**Band gap and elastic constant C11 for a set of crystals that contain selenium**

The band gap and elastic constant C11 of 14 crystals that contain selenium are given in the table below. None of these values is measured: each was calculated with optB88-vdW in SIESTA.

```
crystal             band gap (eV)  C11 (GPa)
Mg3Se2S (I-4m2)               2.8      79.12
Mg4Se3S (Pm-3m)               2.1     125.53
Al2SeS (R3m)                  1.3      96.98
CdPSe3 (R-3)                  1.1      79.35
ZrSeS (P3m1)                  0.6     124.67
NaNbSe2 (P6_3/mmc)            0.6     130.85
CdAsSe3 (R-3)                 0.5      75.74
Pb4Se3S (Pm-3m)               0.5     125.14
HfSeS (P-3m1)                 0.4     130.35
Ge2SeS (R-3m)                 0.2     109.26
ZrSe2 (fluorite)              0.0     166.44
Sn4Se3S (Pm-3m)               0.0     127.60
Zn4Se3S (Pm-3m)               0.0     135.24
PtSe2 (CdI2 type)             0.0     143.95
```

The elastic constant C11 ranges from 75.74 GPa for CdAsSe3 up to 166.44 GPa for ZrSe2. In most cases a larger band gap goes with a lower elastic constant C11. One exception concerns Mg4Se3S and CdAsSe3. The band gap is larger for Mg4Se3S (2.1 eV) than for CdAsSe3 (0.5 eV), while the elastic constant C11 of Mg4Se3S, at 125.53 GPa, is higher than that of CdAsSe3, at 75.74 GPa.